Table of density, volume per atom and band gap for crystals of space group P-4m2

For 9 crystals of space group P-4m2, the table gives the density, volume per atom and band gap as calculated with r2SCAN+D4 in VASP. Mean atomic masses are taken from the formulas, not from the calculations.

| crystal | density (g/cm³) | volume per atom (Å³) | mean atomic mass (u) | band gap (eV) |
|---|---|---|---|---|
| In2PN | 5.68 | 20.061 | 69 | 0.000 |
| Cu2ICl | 5.27 | 22.806 | 72 | 1.191 |
| GaBSb2 | 5.86 | 22.951 | 81 | 0.000 |
| AlInAs2 | 4.80 | 25.221 | 73 | 1.264 |
| In2AsP | 5.20 | 26.797 | 84 | 0.587 |
| Al2GaInSb4 | 4.96 | 30.363 | 91 | 0.807 |
| ZnCdTe2 | 5.72 | 31.433 | 108 | 1.389 |
| AgInTe2 | 5.91 | 33.557 | 119 | 0.263 |
| MgHgTe2 | 5.83 | 34.169 | 120 | 1.024 |

In general, the mean atomic mass is higher for crystals whose volume per atom is larger. AlInAs2 runs against this tendency: its volume per atom is larger than that of GaBSb2 (25.221 Å³ vs. 22.951 Å³), but its mean atomic mass is lower (73 u vs. 81 u).

Of all entries, MgHgTe2 has the largest volume per atom and In2PN the smallest volume per atom, with 34.169 Å³ and 20.061 Å³. Crystals that contain tellurium (3 in the table) average 33.053 Å³ in volume per atom, the others 24.700 Å³.